For this table we took 14 crystals that contain cobalt and ran MACE-MPA-0 calculations in MACE 0.3.16 to get their density and mean nearest-neighbour distance. The mean atomic mass in the table was not a calculated result. It followed directly from the formula.

```
crystal        structure  density (g/cm³)  mean nearest-neighbour distance (Å)  mean atomic mass (u)
CoNiAs2            P-3m1              7.8                                 2.42                 66.87
MnFeCoNi2             Pm              8.3                                 2.48                 57.42
SmCo2Ge2          I4/mmm              8.4                                 2.50                 82.70
TiCo               P-3m1              6.5                                 2.55                 53.40
Al2Co           I4_1/amd              4.5                                 2.46                 37.63
NbCoSb      half-Heusler              8.6                                 2.58                 91.20
Mn3Co3Sn2          P-4m2              8.6                                 2.67                 72.38
TiTaCoRu            P4mm             11.1                                 2.63                 97.20
ZnCoO2              P3m1              5.2                                 1.99                 39.08
AlCo4CuSe8         F-43m              6.1                                 2.40                 68.43
CoPdO2              R-3m              7.5                                 1.96                 49.34
TiVCo4Sn2         P4/mmm              8.7                                 2.61                 71.50
YTiFe2Co2           Imm2              7.1                                 2.56                 61.05
CoRuSi2             P2_1              7.4                                 2.33                 54.04
```

On the whole, density and mean atomic mass moved together here. Where the density was higher, the mean atomic mass was mostly higher. One exception was CoPdO2 against AlCo4CuSe8. CoPdO2 had the higher density (7.5 g/cm³ against 6.1 g/cm³), yet its mean atomic mass was lower, 49.34 u against 68.43 u. We found that AlCo4CuSe8 was less dense than CoPdO2 even though its atoms were heavier. The reason was that they took up more room: 18.5 Å³ per atom against 11.0 Å³. TiVCo4Sn2 and SmCo2Ge2 broke the pattern too: TiVCo4Sn2 had the higher density, 8.7 g/cm³ against 8.4 g/cm³, yet its mean atomic mass was lower, 71.50 u against 82.70 u. The atoms of SmCo2Ge2 were heavier than those of TiVCo4Sn2, yet SmCo2Ge2 came out less dense. That was because each atom occupied more volume, 16.3 Å³ compared with 13.7 Å³. The highest density in the table belonged to TiTaCoRu (11.1 g/cm³), and the lowest density belonged to Al2Co (4.5 g/cm³). MnFeCoNi2 and SmCo2Ge2 had nearly the same density, 8.3 g/cm³ and 8.4 g/cm³, but clearly different mean atomic masses, 57.42 u and 82.70 u.